The density and volume per atom of crystals that contain mercury from calculation

For 10 crystals that contain mercury I computed the density and volume per atom with PBEsol. The calculations were carried out in VASP, and the table summarizes the results. The mean atomic mass is given for reference and comes from the chemical formula, not from any calculation.

```
crystal       structure  density (g/cm³)  mean atomic mass (u)  volume per atom (Å³)
Li4HgGeO4          C2/m            5.675                  36.5                10.680
MgHgTe2           P-4m2            5.867                 120.0                33.971
Be3Hg2Se3S2         R3m            6.045                  72.9                20.032
Zn5HgTe4Se2        P3m1            6.086                  99.7                27.189
Sr3Ca3Au2Hg2       Amm2            6.430                 117.8                30.425
Zn4Hg2Te3Se3       P3m1            6.515                 106.9                27.238
Zn3Hg2Te4Se        Imm2            6.710                 118.7                29.367
Hg4SiPbP4          Amm2            8.290                 116.2                23.266
HgPd2Te3          P-3m1            9.222                 132.7                23.896
Ta2HgMo         Heusler           15.633                 164.6                17.485
```

I observe a general tendency for the mean atomic mass to be higher in crystals whose density is higher, with some exceptions. I find a departure from this tendency in Zn4Hg2Te3Se3 and MgHgTe2. The density is 6.515 g/cm³ for Zn4Hg2Te3Se3 and 5.867 g/cm³ for MgHgTe2, so it is higher for Zn4Hg2Te3Se3, yet the mean atomic mass of Zn4Hg2Te3Se3, 106.9 u, is lower than the 120.0 u of MgHgTe2.

The lower density of MgHgTe2 compared with Zn4Hg2Te3Se3, despite its heavier atoms, follows from its volume per atom: 33.971 Å³ for MgHgTe2 against 27.238 Å³ for Zn4Hg2Te3Se3. I find the highest density for Ta2HgMo (15.633 g/cm³) and the lowest density for Li4HgGeO4 (5.675 g/cm³).